# Crystals that contain rhodium: mean nearest-neighbour distance, Fermi velocity, density and density of states near the Fermi level

The table covers 13 crystals that contain rhodium. For each one it lists the mean nearest-neighbour distance, Fermi velocity, density and density of states near the Fermi level, as calculated in SIESTA with WC.

| crystal | structure | mean nearest-neighbour distance (Å) | mean Fermi velocity (×10⁵ m/s) | density (g/cm³) | DOS within 0.2 eV of the Fermi level (states/eV per atom) |
|---|---|---|---|---|---|
| ZrRh | CsCl type | 2.83 | 5.6 | 9.3 | 0.93 |
| RhBi | NiAs type | 2.79 | 6.1 | 12.2 | 0.65 |
| Cd2Rh | P4/mmm | 2.71 | 7.7 | 8.9 | 0.34 |
| RhSn | NiAs type | 2.69 | 7.6 | 9.6 | 0.38 |
| TiRh | CsCl type | 2.67 | 3.5 | 8.5 | 1.38 |
| Al3Rh | P4/mmm | 2.65 | 7.3 | 5.1 | 0.39 |
| TiTaRhRu | P4mm | 2.65 | 3.7 | 12.0 | 0.81 |
| TaAlRhRu | P4mm | 2.62 | 4.3 | 11.8 | 0.60 |
| TaCuRhRu | P4mm | 2.62 | 3.9 | 13.2 | 0.44 |
| AlRh | CsCl type | 2.59 | 5.2 | 8.1 | 0.27 |
| FeRh | CsCl type | 2.58 | 3.1 | 10.0 | 0.97 |
| NiRh | R-3m | 2.57 | 3.2 | 10.9 | 1.66 |
| NiRhRu2 | Pmmm | 2.54 | 3.2 | 11.7 | 1.38 |

You will see that mean nearest-neighbour distance and Fermi velocity tend to rise together: where the mean nearest-neighbour distance is larger, the Fermi velocity is mostly higher as well. The tendency does not hold everywhere. Take TiRh and AlRh: TiRh has the larger mean nearest-neighbour distance, 2.67 Å against 2.59 Å, but its Fermi velocity of 3.5 ×10⁵ m/s is lower than the 5.2 ×10⁵ m/s of AlRh. AlRh and FeRh have nearly the same mean nearest-neighbour distance, 2.59 Å and 2.58 Å, but clearly different Fermi velocities: 5.2 ×10⁵ m/s and 3.1 ×10⁵ m/s. The largest mean nearest-neighbour distance in the table belongs to ZrRh, at 2.83 Å, and the smallest to NiRhRu2, at 2.54 Å.